I ran PET-OMAD-S calculations in UPET for 11 crystals that contain indium, and the table gives their density and volume per atom. The mean atomic mass is fixed by the formula of each crystal, so it is not an output of the calculations.

| crystal | structure | density (g/cm³) | volume per atom (Å³) | mean atomic mass (u) |
|---|---|---|---|---|
| Li6AlIn5 | P3m1 | 4.75 | 18.7 | 53.6 |
| Ga2In2AsP3 | Pmm2 | 4.78 | 23.3 | 67.1 |
| Sc6AlInN8 | Pmm2 | 4.94 | 11.0 | 32.7 |
| Al2In3Sb4As | Imm2 | 5.16 | 30.9 | 96.0 |
| GaInSbP | R3m | 5.21 | 26.9 | 84.3 |
| YAlIn2N4 | P3m1 | 5.63 | 14.8 | 50.2 |
| LiInSn | P6_3/mmc | 5.78 | 23.0 | 80.2 |
| InAuS3 | Cc | 5.78 | 23.4 | 81.6 |
| InCuO2 | P3m1 | 6.42 | 13.6 | 52.6 |
| SrIn3 | P6_3/mmc | 6.52 | 27.5 | 108.0 |
| TiInRh2 | Heusler | 10.03 | 15.2 | 92.1 |

The volume per atom and the mean atomic mass tend to move together in this set: crystals with a larger volume per atom usually have a higher mean atomic mass. Against this trend, Ga2In2AsP3 has a mean atomic mass of 67.1 u, which is lower than the 92.1 u of TiInRh2, although its volume per atom of 23.3 Å³ is larger than the 15.2 Å³ of TiInRh2. The largest volume per atom in the table belongs to Al2In3Sb4As (30.9 Å³), the smallest to Sc6AlInN8 (11.0 Å³).